### Calculated effective electron mass and band gap of single layers

The table lists the effective electron mass and band gap of 6 single layers. All values were calculated with LDA in Quantum ESPRESSO. The geometries used here come from an earlier relaxation with PBEsol.

| crystal | electron mass (mₑ) | band gap (eV) |
|---|---|---|
| B6Se2C3S | 0.474 | 0.86 |
| ZnPbCl6 | 1.298 | 1.69 |
| B6SeC3S2 | 0.476 | 1.12 |
| B2SeC | 0.424 | 0.47 |
| B2CS | 0.461 | 1.29 |
| SnTe | 0.072 | 0.53 |

At 1.69 eV, the band gap of ZnPbCl6 is the largest in the set. At 0.47 eV, that of B2SeC is the smallest. In most cases, a larger effective electron mass goes with a larger band gap. The trend does not hold for B6Se2C3S relative to B2CS. The effective electron mass is larger for B6Se2C3S (0.474 mₑ) than for B2CS (0.461 mₑ). The band gap of B6Se2C3S (0.86 eV) is nonetheless smaller than that of B2CS (1.29 eV).